Calculated surface energy, mean nearest-neighbour distance, ionisation energy and band gap for films with (100) faces

Here are surface energy, mean nearest-neighbour distance, ionisation energy and band gap for 18 films with (100) faces. None of these are measured. They were calculated with LDA in VASP.

```
crystal,crystal structure,film,surface energy (J/m²),mean nearest-neighbour distance (Å),ionisation energy (eV),band gap (eV)
CO2(100),P4_12_12,8.0 Å,0.6,1.3046,8.457,4.32
Li2HfO3(100),C2/m,4.7 Å,0.7,2.0617,6.107,4.06
ZrHfO4(100),Pmmn,3.5 Å,1.2,1.9705,6.330,3.56
SiGeO4(100),P-42_1m,8.5 Å,1.5,1.7604,8.712,3.10
LaLuO3(100),Pnma,5.9 Å,1.3,2.1239,5.532,2.99
ZrTiO4(100),I-4m2,7.7 Å,0.9,1.8972,7.078,2.97
Li3AlGa2O6(100),C2/m,8.6 Å,1.9,1.8932,5.507,2.13
HfSnO4(100),Cmmm,6.7 Å,1.1,1.9872,7.978,1.79
In3AsP2(100),Imm2,4.2 Å,0.6,2.4864,5.435,1.55
NaAg2SbS4(100),I-42m,6.1 Å,0.4,2.3837,5.412,1.34
Sc3Ga2N5(100),C2/m,13.9 Å,1.9,2.0572,5.031,0.95
Zr2TeSO2(100),P2_1,11.6 Å,1.1,2.2396,5.509,0.94
Al2InSb2As(100),I-4m2,4.3 Å,0.6,2.5388,5.038,0.92
Ag2Se(100),Cmcm,9.0 Å,0.3,2.5472,5.611,0.69
NaAlSi(100),P4/nmm,4.1 Å,0.8,2.5665,3.398,0.29
Au4S3O3(100),C2,8.6 Å,1.2,2.0721,6.158,0.28
Al3As2P(100),I-4m2,5.9 Å,1.0,2.3864,5.599,0.27
Ti2Ni2SiGe(100),Pmn2_1,3.6 Å,2.4,2.3051,4.743,0.15
```

SiGeO4(100) has the highest ionisation energy, at 8.712 eV. NaAlSi(100) has the lowest, at 3.398 eV. Crystals with a larger mean nearest-neighbour distance mostly have a lower ionisation energy.

The tendency does not hold for Ag2Se(100) and Sc3Ga2N5(100). The mean nearest-neighbour distance is 2.5472 Å for Ag2Se(100) and 2.0572 Å for Sc3Ga2N5(100). The ionisation energy is 5.611 eV for Ag2Se(100) and 5.031 eV for Sc3Ga2N5(100), so higher for Ag2Se(100). Au4S3O3(100) versus Li3AlGa2O6(100) is likewise an exception. Mean nearest-neighbour distance: 2.0721 Å for Au4S3O3(100), 1.8932 Å for Li3AlGa2O6(100). So Au4S3O3(100) has the larger mean nearest-neighbour distance. Ionisation energy: 6.158 eV for Au4S3O3(100), 5.507 eV for Li3AlGa2O6(100). So its ionisation energy is higher.